Band gap and volume per atom calculated for crystals that contain nitrogen

The values in the table were obtained from PBE+D4 calculations in VASP and cover the band gap and volume per atom of 11 crystals that contain nitrogen.

```
crystal  structure  band gap (eV)  volume per atom (Å³)
Ag6Br3N      Fm-3m           0.00                21.841
Cu6Br3N      Fm-3m           0.30                16.858
InN       wurtzite           0.00                15.678
Ga2PN         P3m1           0.00                15.541
AlIn2N3     Cmc2_1           0.69                13.693
GaInN2       P-4m2           0.30                13.426
Ga3InN4       P3m1           0.68                12.428
AlBN2        P-3m1           1.98                12.009
GaAl3N4      P-4m2           3.26                10.654
Al5InN6      P-3m1           2.99                 8.937
BN        wurtzite           5.18                 5.885
```

Crystals with a larger band gap mostly had a smaller volume per atom. Against this tendency, Cu6Br3N had a larger band gap than Ga2PN (0.30 eV against 0.00 eV) but a volume per atom that was larger (16.858 Å³ against 15.541 Å³).